Listed: 9 crystals that contain titanium, with their density and effective electron mass from vdW-DF calculations in SIESTA 5.4.2.

| crystal | structure | density (g/cm³) | electron mass (mₑ) |
|---|---|---|---|
| Ba2SrHfTi2O9 | Cmmm | 6.3 | 0.757 |
| Zr2HfTiSe8 | Amm2 | 5.0 | 4.629 |
| Ti2CN4 | P-3m1 | 3.5 | 1.197 |
| TiSiO4 | Cmmm | 4.0 | 0.857 |
| Ba2SrZrTi2O9 | Cmmm | 5.5 | 0.694 |
| Mg2ZrTiO6 | Fm-3m | 3.7 | 0.291 |
| CaTiO3 | cubic perovskite | 3.8 | 0.589 |
| TiO2 | I4_1/amd | 3.7 | 0.617 |
| SrTiO3 | cubic perovskite | 4.8 | 0.612 |

Zr2HfTiSe8 has the largest effective electron mass in the table, 4.629 mₑ, and Mg2ZrTiO6 the smallest, 0.291 mₑ. Sorting by density gives no clear order in the effective electron mass.